Calculated outward shift of the neighbours, defect formation energy and maximum shift of a host atom for magnesium vacancies

The table below lists the outward shift of the neighbours, defect formation energy and maximum shift of a host atom of 6 magnesium vacancies, all calculated with PET-OMat-S+D3(BJ) in UPET 0.3.1.

```
crystal    crystal structure                                      defect  mean outward shift of neighbours (Å)  defect formation energy (eV)  max. shift of a host atom (Å)
MgHgI4                P2_1/m                Mg vacancy, cell of 23 atoms                                −0.267                           4.0                           1.68
CaMg2I6                    –         Mg vacancy, sheet, cell of 26 atoms                                −0.098                           4.6                           1.97
Mg3Zn2O5                R-3m  Mg vacancy (site 2 of 2), cell of 39 atoms                                 0.119                           7.7                           0.14
MgZnCdO3                P3m1  Mg vacancy (site 1 of 2), cell of 35 atoms                                 0.290                           8.1                           0.31
MgZn2O3               P6_3mc                Mg vacancy, cell of 47 atoms                                 0.178                           8.1                           0.19
Mg2HfGeO6                 R3  Mg vacancy (site 2 of 2), cell of 39 atoms                                 0.113                           8.7                           0.32
```

The Mg vacancy in CaMg2I6 comes out with the largest maximum shift of a host atom in the table, 1.97 Å, while the Mg vacancy in Mg3Zn2O5 has the smallest, 0.14 Å. Crystals with a larger maximum shift of a host atom mostly have a smaller outward shift of the neighbours. One case that goes against this is the Mg vacancy in MgZnCdO3 compared with the Mg vacancy in Mg3Zn2O5. With a maximum shift of a host atom of 0.31 Å against 0.14 Å, the Mg vacancy in MgZnCdO3 has the larger maximum shift of a host atom, but its outward shift of the neighbours of 0.290 Å is larger than the 0.119 Å of the Mg vacancy in Mg3Zn2O5. The defect energies are for neutral defects, where atoms are exchanged with the pure elements.